Listed here are 6 crystals that contain lithium together with their product of resistivity and mean free path, Drude plasma energy and volume per atom, each value having been calculated at the PBEsol level in the unnamed plane-wave code.

```
crystal	resistivity × mean free path (×10⁻¹⁶ Ω m²)	Drude plasma energy (eV)	volume per atom (Å³)
LiTiSe2 (P-3m1)	15.3	3.6	17.66
LiTi2 (I4/mmm)	14.5	3.6	17.75
SrLiO2 (P4/mmm)	10.6	3.7	12.97
LiCu2P2 (I4/mmm)	17.0	4.9	13.90
LiPt (WC type)	9.7	6.9	13.48
LiInSn (half-Heusler)	9.1	8.0	22.21
```

The extremes of the volume per atom in this set are LiInSn, at 22.21 Å³, and SrLiO2, at 12.97 Å³, the former being the largest and the latter the smallest. No clear relation between the product of resistivity and mean free path and the volume per atom appears in this table.